**Computed elastic constant C13, elastic constant C33 and Young's modulus of crystals of three elements**

We calculated elastic constant C13, elastic constant C33 and Young's modulus for 11 crystals of three elements. The method was PET-OMat-S. The program was UPET 0.3.1. The results are listed below.

```
crystal              C13 (GPa)  C33 (GPa)  Young's modulus (GPa)
PrRh3C2 (P6/mmm)         165.0      327.2                  231.2
LiIrS2 (P-3m1)            38.9       82.9                   99.4
NiIr3Si8 (R-3m)          156.6      218.5                   97.9
Al5Rh4Ir (P4/m)          146.1      300.0                  243.9
AlGa2N3 (P-3m1)           66.8      507.1                  358.6
MnCoNi (P3m1)            -12.1      289.2                  232.1
Sc2GaFe3 (P6_3/mmc)       48.0      173.2                  142.3
Zr3WO8 (P-4m2)            62.7      299.5                  241.7
Pd6Si2Ge (P-62m)         153.4      161.1                  102.5
Mg3CdO4 (P3m1)            79.7      163.3                  105.9
LuCo3Ag2 (P6/mmm)         65.9      229.6                  140.9
```

The Young's modulus ranges from 97.9 GPa for NiIr3Si8 to 358.6 GPa for AlGa2N3. Crystals with a higher elastic constant C33 mostly have a higher Young's modulus as well. PrRh3C2 and Zr3WO8 are one exception to this. The elastic constant C33 of PrRh3C2 is higher (327.2 GPa against 299.5 GPa). Its Young's modulus is lower (231.2 GPa against 241.7 GPa).